A survey of crystals that contain calcium by calculated transverse speed of sound and Poisson's ratio

Listed below are 13 crystals that contain calcium, each with its transverse speed of sound and Poisson's ratio as calculated with PBEsol in VASP. Calculations of this kind do not show whether all of these crystals can be made, and some of them exist only on paper.

```
crystal,transverse speed of sound (km/s),Poisson's ratio
CaMgO4 (P2_1/c),3.64,0.334
KCaF3 (cubic perovskite),3.19,0.285
CaSnTe2 (P4/mmm),2.09,0.270
Ca2CuO3 (Immm),3.98,0.266
CaAl2S4 (I-4),2.79,0.260
CaAlSbO (P6_3mc),2.87,0.256
Ca3PbSe4 (Pm-3m),2.49,0.251
Ca2AlSbO6 (Fm-3m),4.73,0.249
CaCd2 (P6_3/mmc),2.22,0.248
BaSrCa2Sb2O (Imm2),2.32,0.244
Ca4TeSe3 (Pm-3m),2.79,0.232
Ca4S3O (Pm-3m),4.11,0.219
Ca3Ga3GeSn2H3 (R3),2.75,0.210
```

Of the crystals listed, Ca2AlSbO6 has the highest transverse speed of sound, 4.73 km/s, and CaSnTe2 the lowest, 2.09 km/s. Within this set, knowing the transverse speed of sound gives no clear indication of the Poisson's ratio.